**Point defects in crystals that contain cobalt compared by maximum atomic spin moment, change in volume per atom, density of states near the Fermi level and distance to the site's neighbours**

The table lists maximum atomic spin moment, change in volume per atom, density of states near the Fermi level and distance to the site's neighbours for 7 point defects in crystals that contain cobalt, all computed with PBEsol in VASP 6.6.1.

| crystal | crystal structure | defect | max. spin moment of an atom (μB) | change in volume (%) | DOS within 0.4 eV of the Fermi level (states/eV per atom) | mean distance to neighbours (Å) |
|---|---|---|---|---|---|---|
| TiTa2Co9 | P3m1 | 3.7% Ru | 1.3 | 0.5 | 1.4 | 2.3608 |
| MnCoPd3Pt3 | P-4m2 | 8.33% Cu | 3.7 | -0.7 | 1.1 | 2.6684 |
| Co2NiS4 | spinel | Cr-doped, cell of 28 atoms | 2.0 | 1.4 | 0.5 | 2.1745 |
| Co4WMo | F-43m | 25% Mn | 1.7 | 1.7 | 1.3 | 2.3095 |
| CoB | Pnma | 25% Fe | 0.9 | 0.7 | 0.6 | 2.1045 |
| Co3Cu3Pt2 | P-4m2 | 12.5% Ag | 1.8 | 0.2 | 1.0 | 2.5823 |
| Fe3Co | R-3m | 12.5% Ni | 2.4 | -0.1 | 0.9 | 2.4405 |

A larger maximum atomic spin moment usually goes with a larger distance to the site's neighbours. One exception is Cr-doped Co2NiS4. Its maximum atomic spin moment is larger than that of TiTa2Co9 with 3.7% Ru (2.0 μB vs 1.3 μB), but its distance to the site's neighbours is smaller (2.1745 Å vs 2.3608 Å).